In the table below, 8 films that contain oxygen are listed together with their electron affinity, ionisation energy and minimum direct gap, which were calculated with revPBE using GPAW. Relaxation of the crystal structures had been carried out with PBEsol in advance.

| crystal | crystal structure | film | electron affinity (eV) | ionisation energy (eV) | minimum direct gap (eV) |
|---|---|---|---|---|---|
| YNbO4(001) | P2/c | 13.1 Å | 3.66 | 7.06 | 3.576 |
| ZrO2(110) | I4_1/amd | 7.1 Å | 2.69 | 5.77 | 3.088 |
| Li3Al2GaO6(100) | C2/m | 8.7 Å | 2.36 | 4.87 | 2.511 |
| TiO2(100) | P4_2/mnm | 9.2 Å | 5.16 | 7.53 | 2.374 |
| YCuO2(11-20) | R-3m | 7.0 Å | 1.65 | 3.79 | 2.357 |
| Ga2O3(100) | C2/m | 6.0 Å | 4.57 | 6.91 | 2.357 |
| HfO2(010) | P2_1/c | 10.3 Å | 1.67 | 3.41 | 1.743 |
| Cu2O(111) | Pn-3m | 7.3 Å | 4.00 | 4.62 | 0.625 |

Of the crystals listed, TiO2(100) has the largest electron affinity, at 5.16 eV, and YCuO2(11-20) the smallest, at 1.65 eV. A higher ionisation energy tends to go with a larger electron affinity in this table. This does not hold for ZrO2(110) and Cu2O(111). The ionisation energy of ZrO2(110) is higher (5.77 eV against 4.62 eV), but its electron affinity is smaller (2.69 eV against 4.00 eV).